### Calculated Young's modulus and mean nearest-neighbour distance of crystals of space group C2/m

In the following table, 6 crystals of space group C2/m are compared by their Young's modulus and mean nearest-neighbour distance, each value calculated with PET-MAD-S 1.6 in UPET.

| crystal | Young's modulus (GPa) | mean nearest-neighbour distance (Å) |
|---|---|---|
| Y5InN6 | 252 | 2.423 |
| Ta2I | 148 | 2.749 |
| Ga2In3N5 | 257 | 2.136 |
| Sc3AlIn2N6 | 330 | 2.183 |
| Ca4NbBiS8 | 54 | 2.571 |
| TiW2SnS8 | 74 | 2.430 |

On the whole, a higher Young's modulus goes with a smaller mean nearest-neighbour distance in this table. Against this trend, Ta2I has a higher Young's modulus than Ca4NbBiS8 (148 GPa and 54 GPa), but a mean nearest-neighbour distance that is larger, 2.749 Å as opposed to 2.571 Å. The Young's modulus spans from 54 GPa for Ca4NbBiS8 up to 330 GPa for Sc3AlIn2N6. The 3 crystals that contain indium have a mean Young's modulus of 280 GPa, the others one of 92 GPa.